### Calculated minimum optical phonon frequency and longitudinal speed of sound of crystals that contain vanadium

The following table holds results for 15 crystals that contain vanadium, namely their minimum optical phonon frequency and longitudinal speed of sound. These were computed with SevenNet-l3i5 in SevenNet 0.13.0.

\begin{tabular}{lrr}
\hline
crystal & min. optical phonon at Γ (cm⁻¹) & longitudinal speed of sound (km/s) \\
\hline
VWO5 (Cc) & 87.8 & 5.22 \\
HfVO4 (I4\_1md) & 97.6 & 6.42 \\
Y2VGaO7 (Cm) & 105.3 & 6.15 \\
Ti3VO8 (C2/m) & -98.4 & 8.96 \\
Ti2TaVC4 (C2/m) & 124.6 & 8.06 \\
V3Mo (P4/mmm) & 117.4 & 5.81 \\
Ta3Nb4VN8 (Cm) & 105.7 & 7.12 \\
Ti3VCN3 (P4mm) & 146.0 & 9.37 \\
Li2NbVO6 (P4/m) & -424.4 & 8.14 \\
VW2N3 (R32) & 68.3 & 6.19 \\
VAl3N (Pm-3m) & -119.2 & 5.95 \\
ZrVC (R3m) & 179.4 & 5.92 \\
Hf3V2N5 (Immm) & 54.6 & 5.75 \\
ZrVN2 (P-3m1) & 132.8 & 8.19 \\
V2W3C2N3 (Pm) & 86.1 & 6.87 \\
\hline
\end{tabular}

In this table, the longitudinal speed of sound and the minimum optical phonon frequency show no clear relation to each other. If only the 5 crystals that contain oxygen are considered, the mean minimum optical phonon frequency is -46.4 cm⁻¹. The remaining crystals give a mean of 89.6 cm⁻¹.

The highest minimum optical phonon frequency in the table belongs to ZrVC (179.4 cm⁻¹), and the lowest to Li2NbVO6 (-424.4 cm⁻¹). Compare Li2NbVO6 and ZrVN2: the longitudinal speed of sound is nearly equal (8.14 km/s and 8.19 km/s), yet the minimum optical phonon frequency differs clearly (-424.4 cm⁻¹ and 132.8 cm⁻¹).

Negative entries in the phonon frequency table represent imaginary frequencies. Where such a value appears, the structure is not stable in the form given.